Crystals of space group Cmmm that contain bromine: lattice parameter a and density

The lattice parameter a and density given here for 10 crystals of space group Cmmm that contain bromine are calculated values, obtained with PET-MAD-S 1.6 in UPET.

```
crystal      a (Å)  density (g/cm³)
YTlBr4      10.398            4.264
PbBrCl       9.508            4.945
SrBrCl       9.392            3.095
SnBrCl       9.364            3.804
CaBrCl       8.981            2.773
Mg2AlTlBr8   8.891            4.295
Cs4Br3Cl     8.557            4.283
Tl4Br3Cl     7.931            7.263
K4Br3Cl      7.866            2.946
In4Br3Cl     7.863            5.000
```

In the present data, the lattice parameter a and the density are not related in any evident way.